In the following table, 8 sheets that contain lead are compared by their mean nearest-neighbour distance and ionisation energy, as calculated with rev-vdW-DF2 in Quantum ESPRESSO.

| crystal | form | mean nearest-neighbour distance (Å) | ionisation energy (eV) |
|---|---|---|---|
| GePbS3 | 2 layers | 2.334 | 6.068 |
| PbPTe3 | 2 layers | 2.611 | 5.248 |
| PbBrF | 2 layers | 2.760 | 7.244 |
| PbSe | 4 layers | 2.834 | 4.630 |
| HgPbTe2 | single layer | 2.913 | 5.392 |
| PbCl2 | turned 180°, Cl over Cl | 2.924 | 7.519 |
| SnPbI6 | 2 layers | 2.954 | 6.219 |
| PbBi2Te4 | parallel, Te over a deeper Te | 3.146 | 5.201 |

The ionisation energy and the mean nearest-neighbour distance of these crystals show no evident connection. Although the ionisation energy of PbPTe3 (5.248 eV) is close to that of PbBi2Te4 (5.201 eV), the two crystals differ markedly in mean nearest-neighbour distance, with 2.611 Å and 3.146 Å. Values of the mean nearest-neighbour distance extend from 3.146 Å in the case of PbBi2Te4 to 2.334 Å in the case of GePbS3.